Calculations with PET-OMat-S+D3(BJ) in UPET give the distance to the site's neighbours, change in volume per atom and substitution energy of the 11 point defects in crystals that contain cadmium shown in the table.

| crystal | crystal structure | defect | mean distance to neighbours (Å) | change in volume (%) | substitution energy (eV) |
|---|---|---|---|---|---|
| ZnCdHgS3 | C2 | Ga-doped, cell of 24 atoms | 2.35 | 0.0 | 0.31 |
| Al2CdTe4 | I-4 | Pb-doped, cell of 35 atoms | 3.01 | 2.1 | 1.29 |
| CdHgBr4 | P-4m2 | Se-doped, +0.75% biaxial strain in the (001) plane, cell of 24 atoms | 2.55 | -1.8 | 1.77 |
| CdCl2 | P-4m2 | Cu-doped, cell of 24 atoms | 2.27 | -3.5 | 2.15 |
| Zn3Cd2SeS4 | R3m | P-doped, cell of 30 atoms | 2.30 | 0.4 | 2.12 |
| Cd2HgS3 | P3m1 | Se-doped, cell of 36 atoms | 2.64 | 0.7 | 0.25 |
| MgCd2S3 | P6_3mc | Hg-doped, cell of 36 atoms | 2.56 | 0.2 | 1.00 |
| MgZnCdS3 | P3m1 | Te-doped, cell of 24 atoms | 2.77 | 3.5 | 1.35 |
| AlCdAsSe | R3m | Sn-doped, cell of 28 atoms | 2.68 | 2.4 | 1.30 |
| MgCdI2Br2 | Pmm2 | S-doped, cell of 24 atoms | 2.45 | -2.9 | 1.73 |
| ZnCdSeS | Pmm2 | P-doped, cell of 32 atoms | 2.38 | 0.3 | 1.96 |

The change in volume per atom is largest for Te-doped MgZnCdS3 and smallest for Cu-doped CdCl2, at 3.5 % and -3.5 % respectively. As a rule, though not without exception, a crystal with a larger change in volume per atom also has a larger distance to the site's neighbours. Compare P-doped Zn3Cd2SeS4 and Se-doped CdHgBr4: the change in volume per atom is 0.4 % for P-doped Zn3Cd2SeS4 and -1.8 % for Se-doped CdHgBr4, so P-doped Zn3Cd2SeS4 has the larger change in volume per atom. Its distance to the site's neighbours, however, is smaller: 2.30 Å against 2.55 Å. The defects carry no charge. Atoms added or removed are exchanged with the pure elements.